The table lists formation energy, band gap, effective hole mass and density for 11 crystals of space group R-3, calculated with r2SCAN in VASP 6.6.1.

| crystal | formation energy (eV/atom) | band gap (eV) | hole mass (mₑ) | density (g/cm³) |
|---|---|---|---|---|
| TaPb2BiO6 | -1.927 | 2.25 | 0.50 | 9.89 |
| Ag2WSnO6 | -1.497 | 2.31 | 1.97 | 8.46 |
| BiSbO3 | -1.294 | 2.49 | 1.27 | 7.88 |
| LuSbO3 | -2.568 | 3.41 | 3.16 | 7.55 |
| Sr2TaBiO6 | -2.787 | 2.78 | 0.47 | 7.38 |
| LiBiO3 | -1.333 | 1.68 | 2.75 | 7.09 |
| WSe3O12 | -0.750 | 1.44 | 2.17 | 6.26 |
| MgSnO3 | -2.352 | 3.50 | 1.81 | 5.62 |
| TiZnO3 | -2.692 | 3.46 | 1.44 | 5.17 |
| CaHgC2O6 | -1.752 | 2.52 | 1.89 | 4.85 |
| ScInB2S6 | -0.926 | 1.62 | 0.66 | 3.19 |

The largest band gap belongs to MgSnO3, at 3.50 eV, and the smallest band gap to WSe3O12, at 1.44 eV. Crystals with a larger band gap tend to have a lower formation energy. An exception: MgSnO3 has a larger band gap than Sr2TaBiO6 (3.50 eV against 2.78 eV), yet its formation energy is higher (-2.352 eV/atom against -2.787 eV/atom).

Some of these crystals exist only on paper, and calculations of this kind do not show which of them can be made.